We run PET-OMat-S calculations in UPET 0.3.1 on 10 crystals of space group P6/mmm and collect their Young's modulus and longitudinal speed of sound in the table below.

| crystal | Young's modulus (GPa) | longitudinal speed of sound (km/s) |
|---|---|---|
| ScPt5 | 183.28 | 4.202 |
| HfMn6Ga6 | 160.78 | 4.828 |
| TiCo6Si6 | 321.34 | 7.801 |
| MoB2 | 392.59 | 8.115 |
| LaCu3Pt2 | 125.33 | 4.031 |
| Li2Ag | 35.43 | 3.519 |
| FeNiGe2 | 171.00 | 5.399 |
| YPd4B | 137.39 | 4.789 |
| DyLuIr6B4 | 304.79 | 5.082 |
| YIn2Ru3 | 101.79 | 4.498 |

If we compare any two crystals, the one with the higher Young's modulus most often has the higher longitudinal speed of sound as well. Take ScPt5 and HfMn6Ga6. The Young's modulus of ScPt5 is higher, 183.28 GPa against 160.78 GPa, but its longitudinal speed of sound, 4.202 km/s, is lower than that of HfMn6Ga6, 4.828 km/s. Of all these crystals, Li2Ag shows the lowest Young's modulus at 35.43 GPa, while MoB2 reaches 392.59 GPa, the highest Young's modulus here.